## Results for crystals that contain zinc: minimum direct gaps

The following 9 crystals that contain zinc were calculated with PBEsol+D3(BJ) in Quantum ESPRESSO, and the table gives their minimum direct gaps. The crystal structures had been relaxed with PBEsol before these calculations. Unlike the other columns, the mean atomic mass is obtained from the formula and not computed.

```
crystal    structure  minimum direct gap (eV)  mean atomic mass (u)
MgZn3S4         P3m1                    2.251                    44
Zn3SeS2         P3m1                    1.520                    57
Zn2SeS          P3m1                    1.469                    60
MgZn2O3       Cmc2_1                    1.438                    34
Zn7Se3S4         R3m                    1.389                    59
ZnCdSn2O6         R3                    1.294                    51
ZnCdTeSe        P3m1                    0.649                    96
Zn2TeSe          R3m                    0.506                    84
Zn6TeSeS4       P3m1                    0.175                    61
```

At the upper end of the minimum direct gap range is MgZn3S4 with 2.251 eV. At the lower end is Zn6TeSeS4 with 0.175 eV. The mean atomic mass and the minimum direct gap broadly move in opposite directions: a higher mean atomic mass usually comes with a smaller minimum direct gap. Zn2SeS and ZnCdSn2O6 do not follow this tendency. Zn2SeS has the higher mean atomic mass (60 u against 51 u), but its minimum direct gap (1.469 eV) is larger than that of ZnCdSn2O6 (1.294 eV). Another case: with mean atomic mass values of 57 u for Zn3SeS2 and 34 u for MgZn2O3, Zn3SeS2 has the higher mean atomic mass, while its minimum direct gap of 1.520 eV is larger than the value of 1.438 eV found for MgZn2O3.